### Computed density and volume per atom across a set of crystals that contain aluminium

Using MACE 0.3.16, the density and volume per atom of the 15 crystals that contain aluminium collected in this table were computed with MACE-MPA-0. No calculation is involved in the mean atomic mass, which follows from the composition given by the formula.

| crystal | mean atomic mass (u) | density (g/cm³) | volume per atom (Å³) |
|---|---|---|---|
| MgAl (P4/mmm) | 25.64 | 2.198 | 19.37 |
| Ti4Al2CN (P-6m2) | 33.93 | 4.167 | 13.52 |
| Al2GaInN4 (P-42m) | 36.82 | 5.064 | 12.07 |
| AlSbO3 (R-3c) | 39.35 | 5.960 | 10.96 |
| AlCo (P-3m1) | 42.96 | 5.413 | 13.18 |
| Ti4AlInC2 (P-6m2) | 44.66 | 5.101 | 14.54 |
| Al3Co2Cu3 (P-6m2) | 48.68 | 6.132 | 13.18 |
| LuAlO3 (Cm) | 49.99 | 6.942 | 11.96 |
| Lu2ScAlO6 (C2/m) | 51.79 | 7.619 | 11.29 |
| Sc4AlInFe2 (Pmmm) | 54.16 | 4.957 | 18.14 |
| Al2In3P5 (R3m) | 55.33 | 3.806 | 24.14 |
| GaAl3As4 (P3m1) | 56.29 | 3.966 | 23.57 |
| AlInSbN (P-4m2) | 69.39 | 5.570 | 20.69 |
| Nb2AlGa5 (Cmmm) | 70.18 | 7.437 | 15.67 |
| Al3CoIr2 (P-3m1) | 87.39 | 11.037 | 13.15 |

The lowest density is found for MgAl (2.198 g/cm³), the highest density for Al3CoIr2 (11.037 g/cm³). Moving to entries with a higher density, one usually finds that the volume per atom is smaller. One deviation concerns Nb2AlGa5 and Al2GaInN4, where the density is higher for Nb2AlGa5 (7.437 g/cm³, compared with 5.064 g/cm³ for Al2GaInN4) but the volume per atom of Nb2AlGa5 (15.67 Å³) is larger than that of Al2GaInN4 (12.07 Å³). Because density equals the mean atomic mass divided by the volume per atom, Nb2AlGa5 can be denser than Al2GaInN4 while having the larger volume per atom. Its atoms weigh 70.18 u on average against 36.82 u, and this accounts for the difference. AlInSbN and Ti4Al2CN provide a further exception: with 5.570 g/cm³, the density of AlInSbN is higher than the 4.167 g/cm³ of Ti4Al2CN, while the volume per atom of AlInSbN, at 20.69 Å³, is larger than that of Ti4Al2CN (13.52 Å³). Despite its larger volume per atom, AlInSbN is denser than Ti4Al2CN. The reason is the heavier average atom of AlInSbN, at 69.39 u compared with 33.93 u, since density is mean atomic mass over volume per atom.